Using SIESTA and WC, we calculated the elastic constant C44 and Poisson's ratio for 9 crystals that contain fluorine, and the table shows the results. Mean atomic masses need no calculations of this kind, since the formula fixes them.

| crystal | structure | C44 (GPa) | mean atomic mass (u) | Poisson's ratio |
|---|---|---|---|---|
| CaPbF4 | R-3m | 33.4 | 53.88 | 0.3557 |
| HfVF6 | Fm-3m | 6.1 | 42.93 | 0.3437 |
| BaPbF6 | R-3m | 16.0 | 57.31 | 0.3303 |
| MgAuF3 | cubic perovskite | 30.5 | 55.65 | 0.3279 |
| CaCdPF | P4/nmm | 26.5 | 50.62 | 0.3002 |
| Li2NbF6 | P-31m | 46.1 | 24.53 | 0.2533 |
| Li2HfF6 | P-31m | 49.9 | 34.04 | 0.2346 |
| Li2ZrF6 | P-31m | 50.6 | 24.34 | 0.2339 |
| AlF3 | ReO3 type | 115.3 | 20.99 | 0.2335 |

Look down the table and a trend appears: crystals whose Poisson's ratio is higher usually have an elastic constant C44 that is lower. The trend does not hold for CaPbF4 and BaPbF6. With 0.3557 against 0.3303, CaPbF4 is the one whose Poisson's ratio is higher, but its elastic constant C44 is higher (33.4 GPa against 16.0 GPa). No crystal in the table exceeds the Poisson's ratio of CaPbF4, at 0.3557, and none falls below that of AlF3, at 0.2335. With 0.2339 and 0.2335, Li2ZrF6 and AlF3 are almost twins in Poisson's ratio. Their elastic constant C44 is another matter: 50.6 GPa for Li2ZrF6, 115.3 GPa for AlF3.